## The band gap, density and lattice parameter a of crystals with the fluorite structure compared

The band gap, density and lattice parameter a of 9 crystals with the fluorite structure were calculated with PW91 in GPAW, and the results are collected in the following table. The mean atomic mass is fixed by the formula, so it is not among the calculated results.

```
crystal  mean atomic mass (u)  band gap (eV)  density (g/cm³)   a (Å)
SnO2                     50.2           0.00              7.4  5.1235
HfO2                     70.2           3.76             10.6  5.0895
CoSi2                    38.4           0.00              4.9  5.3730
LaH2                     47.0           0.00              5.2  5.6523
PbF2                     81.7           4.37              7.6  5.9775
CaF2                     26.0           7.21              3.1  5.4997
RuSi2                    52.4           0.00              5.7  5.6930
ZrO2                     41.1           3.35              6.2  5.0971
TiO2                     26.6           1.13              4.7  4.8300
```

The mean atomic mass and the density tend to rise together: where the mean atomic mass is higher, the density is usually higher too. A case that runs against it is LaH2, whose mean atomic mass of 47.0 u exceeds the 41.1 u of ZrO2, while its density of 5.2 g/cm³ is lower than the value for ZrO2, 6.2 g/cm³. Although the atoms of LaH2 are heavier, it is the less dense of the two, because those atoms take up more room: the volume per atom is 15.0 Å³ for LaH2, against 11.0 Å³ for ZrO2. Since density is mean atomic mass divided by volume per atom, the larger volume outweighs the larger mass. Taking the 4 crystals that contain oxygen as one group, we find a mean density of 7.2 g/cm³, and for all other crystals 5.3 g/cm³.